This table covers 10 films that contain germanium. For each crystal it gives the density of states near the Fermi level, work function and surface energy. The values come from calculations with PBEsol, run in Quantum ESPRESSO 7.5.

```
crystal,crystal structure,film,DOS within 0.2 eV of the Fermi level (states/eV per atom),work function (eV),surface energy (J/m²)
TiGe2(100),Fddd,7.5 Å,0.84,4.077,1.8
FeGe(10-10),P6/mmm,5.7 Å,0.68,4.567,1.8
Hf2Ge(101),I4/mcm,10.2 Å,0.66,3.619,2.2
NiGe(001),Pnma,8.6 Å,0.49,4.564,1.7
MoGe2(001),Pnma,8.5 Å,0.49,4.047,2.4
ZrAgGe(001),I4/mmm,14.3 Å,0.48,3.607,1.7
PdPtSiGe(100),Pmn2_1,7.1 Å,0.39,4.771,1.5
Pt2Ge(10-10),P-62m,11.7 Å,0.31,5.153,1.6
NiPdSiGe(110),Pmm2,4.6 Å,0.30,4.782,1.0
Si2GeC(11-20),P3m1,5.2 Å,0.21,4.660,0.8
```

In most cases, the crystal with the larger work function has the lower surface energy. Compare Pt2Ge(10-10) with Si2GeC(11-20). The work function is larger for Pt2Ge(10-10) (5.153 eV against 4.660 eV). The surface energy is higher for Pt2Ge(10-10) (1.6 J/m² against 0.8 J/m²). This runs against the tendency. The mean work function is 4.738 eV for the 3 crystals that contain silicon. It is 4.233 eV for all other crystals.